The table lists the defect formation energy, outward shift of the neighbours and maximum shift of a host atom of 19 point defects in crystals that contain carbon, calculated with PET-OMat-S in UPET.

| crystal | crystal structure | defect | defect formation energy (eV) | mean outward shift of neighbours (Å) | max. shift of a host atom (Å) |
|---|---|---|---|---|---|
| Hf4BC3 | Pm-3m | Hf vacancy (next to 2 B and 4 C), cell of 31 atoms | 8.503 | 0.09 | 0.12 |
| SnC | P6_3mc | Sn vacancy (site 1 of 2), cell of 31 atoms | 7.358 | 0.17 | 0.18 |
| ZrHfAl4C5 | R3m | Al vacancy (site 1 of 4), cell of 32 atoms | 5.178 | 0.14 | 0.15 |
| GeC7 | P-43m | Ge-on-C antisite (next to 3 C and 1 Ge), cell of 64 atoms | 4.503 | 0.25 | 0.28 |
| Ti3CN2 | C2/m | Ti vacancy (site 2 of 4), cell of 35 atoms | 4.481 | 0.06 | 0.10 |
| Zr4CN3 | P4/mmm | Zr vacancy (site 2 of 3), +2.4% biaxial strain in the (001) plane, cell of 31 atoms | 4.438 | 0.09 | 0.10 |
| NbSiC2 | P6_3mc | Si vacancy, cell of 31 atoms | 4.175 | 0.26 | 0.30 |
| Si4SnC5 | R3m | C vacancy (site 4 of 5), cell of 29 atoms | 3.758 | 0.02 | 0.05 |
| Ti2CN | R-3m | N vacancy, cell of 27 atoms | 2.669 | 0.08 | 0.09 |
| TaNbCN | R3m | Nb vacancy, cell of 27 atoms | 2.041 | 0.03 | 0.15 |
| Zr4WC5 | R-3m | C vacancy (site 1 of 3), cell of 29 atoms | 0.906 | 0.09 | 0.10 |
| Si2GeSnC2 | P3m1 | Sn-on-C antisite (next to 3 Si and 1 Sn), cell of 24 atoms | 0.626 | 0.35 | 0.36 |
| GaMo2C | P6_3/mmc | C vacancy, cell of 31 atoms | 0.278 | -0.09 | 0.09 |
| NbMoC2 | P-3m1 | Nb-on-Mo antisite, cell of 36 atoms | -0.328 | 0.03 | 0.05 |
| GeC | – | C-on-Ge antisite, sheet, cell of 32 atoms | -0.355 | -0.35 | 0.35 |
| Si4GeC5 | I-4m2 | Si-on-Ge antisite, cell of 50 atoms | -1.339 | -0.07 | 0.07 |
| Hf4C3N | R-3m | N-on-C antisite (site 1 of 2), cell of 32 atoms | -1.734 | 0.01 | 0.03 |
| Ge4SnC | P3m1 | C vacancy, cell of 23 atoms | -2.367 | -1.37 | 1.37 |
| Si5SnC6 | P3m1 | Si-on-Sn antisite, cell of 48 atoms | -3.297 | -0.19 | 0.24 |

A higher defect formation energy is mostly accompanied by a larger outward shift of the neighbours. The Ti vacancy in Ti3CN2 deviates from this trend: its defect formation energy (4.481 eV) exceeds that of the Sn-on-C antisite in Si2GeSnC2 (0.626 eV), yet its outward shift of the neighbours (0.06 Å) is smaller than that of the Sn-on-C antisite in Si2GeSnC2 (0.35 Å). The outward shift of the neighbours ranges from -1.37 Å for the C vacancy in Ge4SnC to 0.35 Å for the Sn-on-C antisite in Si2GeSnC2.